**A table of maximum zone-centre phonon frequency without LO shift, formation energy and lattice parameter a for crystals of space group Pmm2**

This table gives calculated maximum zone-centre phonon frequency without LO shift, formation energy and lattice parameter a for 12 crystals of space group Pmm2. The calculations used LDA and were run in CP2K. The mean atomic mass comes straight from the formula, not from the calculations.

```
crystal    max. phonon at Γ, no LO shift (cm⁻¹)  formation energy (eV/atom)  mean atomic mass (u)  a (Å)
HgPbSeS                                  226.71                     −0.2056                   130  4.293
SnPbSeS                                  137.16                     −0.4835                   109  4.130
Cr2BiIBr2                                262.05                     −0.3960                   100  3.571
GaInSbAs                                 231.24                     −0.1582                    95  4.254
GaTlAsP                                  320.16                     −0.0663                    95  4.055
AlInSbAs                                 331.54                     −0.2187                    85  4.264
GaInSbP                                  310.09                     −0.1504                    84  4.157
GaInSbN                                  551.67                     −0.0175                    80  3.273
ZrSiGe2                                  355.07                      0.1904                    66  2.963
In2BrClO2                                628.68                     −1.5869                    63  3.563
AlBSbAs                                  567.86                      0.1516                    59  3.756
Ti2BrN2Cl                                676.58                     −1.8864                    40  3.258
```

By maximum zone-centre phonon frequency without LO shift, Ti2BrN2Cl comes out on top with 676.58 cm⁻¹ and SnPbSeS at the bottom with 137.16 cm⁻¹. Ordering the crystals by rising maximum zone-centre phonon frequency without LO shift puts them roughly in order of falling mean atomic mass.

HgPbSeS and SnPbSeS are an exception. HgPbSeS has a higher maximum zone-centre phonon frequency without LO shift than SnPbSeS (226.71 cm⁻¹ and 137.16 cm⁻¹), but a higher mean atomic mass (130 u and 109 u). Swapping one element for the next one down its group lowers the maximum zone-centre phonon frequency without LO shift each time: GaInSbN 551.67 cm⁻¹, GaInSbP 310.09 cm⁻¹, GaInSbAs 231.24 cm⁻¹.